Table of formation energy and volume per atom for crystals that contain tellurium

For 16 crystals that contain tellurium, the table gives the formation energy and volume per atom as calculated with r2SCAN in the unnamed plane-wave code. Mean atomic masses come straight from the formula, not from the calculations.

```json
[
  {"crystal": "MgCd5Te6", "structure": "Pm", "mean atomic mass (u)": 113, "formation energy (eV/atom)": -0.65, "volume per atom (Å³)": 35.0},
  {"crystal": "GeSnBi2Sb2Te8", "structure": "P2", "mean atomic mass (u)": 134, "formation energy (eV/atom)": -0.09, "volume per atom (Å³)": 34.7},
  {"crystal": "Cd5HgTe4Se2", "structure": "P3m1", "mean atomic mass (u)": 119, "formation energy (eV/atom)": -0.55, "volume per atom (Å³)": 33.1},
  {"crystal": "Zn3PbTe4", "structure": "P-43m", "mean atomic mass (u)": 114, "formation energy (eV/atom)": -0.39, "volume per atom (Å³)": 33.0},
  {"crystal": "KAlTe2", "structure": "I4/mcm", "mean atomic mass (u)": 80, "formation energy (eV/atom)": -0.96, "volume per atom (Å³)": 32.7},
  {"crystal": "Mg3Cd2Te3Se2", "structure": "Cm", "mean atomic mass (u)": 84, "formation energy (eV/atom)": -0.97, "volume per atom (Å³)": 31.4},
  {"crystal": "BeCd5Te4Se2", "structure": "P3m1", "mean atomic mass (u)": 103, "formation energy (eV/atom)": -0.56, "volume per atom (Å³)": 31.0},
  {"crystal": "CdAu2SiTe4", "structure": "I-42m", "mean atomic mass (u)": 131, "formation energy (eV/atom)": -0.15, "volume per atom (Å³)": 30.9},
  {"crystal": "GeSnTe2", "structure": "Cm", "mean atomic mass (u)": 112, "formation energy (eV/atom)": -0.14, "volume per atom (Å³)": 30.5},
  {"crystal": "ZnTe", "structure": "zinc blende", "mean atomic mass (u)": 96, "formation energy (eV/atom)": -0.56, "volume per atom (Å³)": 28.6},
  {"crystal": "LuTe2", "structure": "P4/nmm", "mean atomic mass (u)": 143, "formation energy (eV/atom)": -1.16, "volume per atom (Å³)": 28.2},
  {"crystal": "Mg2Cd2Te3Se", "structure": "Pmmm", "mean atomic mass (u)": 92, "formation energy (eV/atom)": -0.76, "volume per atom (Å³)": 26.1},
  {"crystal": "LuSc7Te", "structure": "P-6", "mean atomic mass (u)": 69, "formation energy (eV/atom)": -0.32, "volume per atom (Å³)": 24.9},
  {"crystal": "ZnCu2GeTeSe3", "structure": "P1", "mean atomic mass (u)": 79, "formation energy (eV/atom)": -0.37, "volume per atom (Å³)": 23.1},
  {"crystal": "PdPt3TeS3", "structure": "Pm", "mean atomic mass (u)": 114, "formation energy (eV/atom)": -0.42, "volume per atom (Å³)": 20.6},
  {"crystal": "Pd3TeO6", "structure": "R3", "mean atomic mass (u)": 54, "formation energy (eV/atom)": -0.44, "volume per atom (Å³)": 12.6}
]
```

- The formation energy ranges from -1.16 eV/atom for LuTe2 to -0.09 eV/atom for GeSnBi2Sb2Te8.
- For these crystals, the formation energy does not follow the mean atomic mass in any clear way.
- Take KAlTe2 (mean atomic mass 80 u, formation energy -0.96 eV/atom) and ZnCu2GeTeSe3 (mean atomic mass 79 u, formation energy -0.37 eV/atom): nearly the same mean atomic mass, but clearly different formation energy.